## Calculated net spin moment per atom and ionisation energy of single layers

Calculated values of net spin moment per atom and ionisation energy are tabulated for 8 single layers. The method is PBE and the program CP2K. The crystal structures had previously been relaxed with PBEsol.

| crystal | net moment per atom (μB) | ionisation energy (eV) |
|---|---|---|
| CrPS4 | 0.50 | 5.8 |
| CrGeTe3 | 0.60 | 4.7 |
| MgNiCl4 | 0.33 | 7.0 |
| MnNiCl4 | 1.17 | 6.1 |
| NiI2O8 | 0.18 | 7.9 |
| VTe2 | 0.33 | 4.9 |
| CdNiCl4 | 0.33 | 7.0 |
| NiCl2O8 | 0.18 | 7.9 |

On the whole, the net spin moment per atom is smaller where the ionisation energy is higher. The tendency does not hold for MnNiCl4 and VTe2. Although MnNiCl4 has the higher ionisation energy of the two (6.1 eV, 4.9 eV), its net spin moment per atom of 1.17 μB is larger than the 0.33 μB of VTe2.